Calculated values of density of states near the Fermi level, distance to the site's neighbours and change in volume per atom are given for 13 point defects in crystals that contain sulfur. All calculations were carried out in VASP 6.6.1 at the PBE+D3(BJ) level.

```
crystal,crystal structure,defect,DOS within 0.4 eV of the Fermi level (states/eV per atom),mean distance to neighbours (Å),change in volume (%)
HfTiSn2S8,Cm,"Bi-doped, cell of 24 atoms",0.18,2.6810,1.67
NiPS3,C2/m,25% Mg,0.22,2.5581,3.39
ReMoTeS3,P3m1,"Sb-doped, cell of 24 atoms",0.27,2.7974,0.05
NbWS4,P-6m2,6.25% Cl,0.28,2.5310,0.25
ReMo3S8,Pmm2,"As-doped, cell of 24 atoms",0.28,2.5383,-0.78
TiMoSe2S2,P3m1,"Bi-doped, cell of 24 atoms",0.32,2.7434,4.32
HfTi4Se5S5,P3m1,20% As,0.33,2.6210,-0.75
Zr2Hf3Te5S5,P3m1,20% I,0.35,2.9341,0.16
TiSeS,P-3m1,25% Bi,0.36,3.0220,3.46
Hf3ReS8,P-6m2,"In-doped, cell of 36 atoms",0.37,2.6359,-0.28
TaWTeS3,P3m1,8.33% N,0.40,2.0386,-0.87
VS2,CdI2 type,5.56% Sb,0.61,2.7535,1.38
TaMoS4,P-6m2,25% Cl,0.70,2.5513,1.13
```

The highest density of states near the Fermi level in the table is found for TaMoS4 with 25% Cl (0.70 states/eV per atom), the lowest for Bi-doped HfTiSn2S8 (0.18 states/eV per atom). In this table, the change in volume per atom does not follow the density of states near the Fermi level in any clear way.